Listed here are 18 crystals of space group C2/m together with their volume per atom, band gap, shortest interatomic distance and density, each obtained from a PBEsol calculation in the unnamed plane-wave code.

```
crystal    volume per atom (Å³)  band gap (eV)  shortest distance (Å)  density (g/cm³)
Sc2Si2O7                  11.45           4.43                  1.619              3.4
Ba2TaBiO6                 15.52           2.37                  1.994              8.1
Ga2O3                     10.56           2.22                  1.839              5.9
Nb2O5                     13.90           2.17                  1.783              4.5
In2Ge2O7                  13.01           1.99                  1.735              5.7
NaRhS2O8                  12.25           1.35                  1.446              3.6
NaAuO2                    13.42           1.23                  2.009              7.8
SiAs                      22.32           0.82                  2.332              3.8
As2Se3                    22.97           0.55                  2.449              5.6
LiMnO2                     9.16           0.22                  1.909              4.3
GeAs                      22.49           0.17                  2.452              5.5
Si                        20.81           0.16                  2.316              2.2
WP2                       14.42           0.00                  2.188              9.4
AlCu                      13.61           0.00                  2.376              5.5
TaAs2                     17.64           0.00                  2.437             10.4
BaBiO3                    16.37           0.00                  2.135              8.0
TiO                       10.43           0.00                  1.971              5.1
Bi                        32.37           0.00                  3.224             10.7
```

On the whole, the shortest interatomic distance runs against the band gap. Where the band gap is larger, the shortest interatomic distance is usually smaller. Not every pair follows it, however. For As2Se3 the band gap is 0.55 eV and for TiO it is 0.00 eV, so As2Se3 has the larger band gap, but its shortest interatomic distance of 2.449 Å is larger than the 1.971 Å found for TiO. Taking only the 10 crystals that contain oxygen, the band gap averages 1.60 eV, whereas the others average 0.21 eV.

Calculated band gaps from PBEsol usually come out smaller than the measured values.